**Table of band gap, mean nearest-neighbour distance and density of states near the Fermi level for films with (11-20) faces that contain boron**

For each of 6 films with (11-20) faces that contain boron, the table shows the band gap, mean nearest-neighbour distance and density of states near the Fermi level. These figures were computed with LDA, using VASP 6.6.1.

```
crystal         crystal structure                    film  band gap (eV)  mean nearest-neighbour distance (Å)  DOS within 0.2 eV of the Fermi level (states/eV per atom)
Zr2TiB6(11-20)                  –  9 Å, Ti at the surface          0.000                                1.974                                                        0.5
Zr2HfB6(11-20)                  –  9 Å, Hf at the surface          0.000                                1.996                                                        0.5
ZrB2(11-20)                     –  9 Å, Zr at the surface          0.000                                1.993                                                        0.4
MgTiB4(11-20)              P6/mmm                   7.5 Å          0.000                                1.900                                                        0.4
Zr2NbB6(11-20)                  –  9 Å, Nb at the surface          0.000                                1.999                                                        0.3
MgB2(11-20)                P6/mmm                  10.6 Å          0.000                                1.927                                                        0.3
```

No clear trend links the band gaps to the mean nearest-neighbour distances in these data. The mean nearest-neighbour distance is largest for Zr2NbB6(11-20), at 1.999 Å, and smallest for MgTiB4(11-20), at 1.900 Å.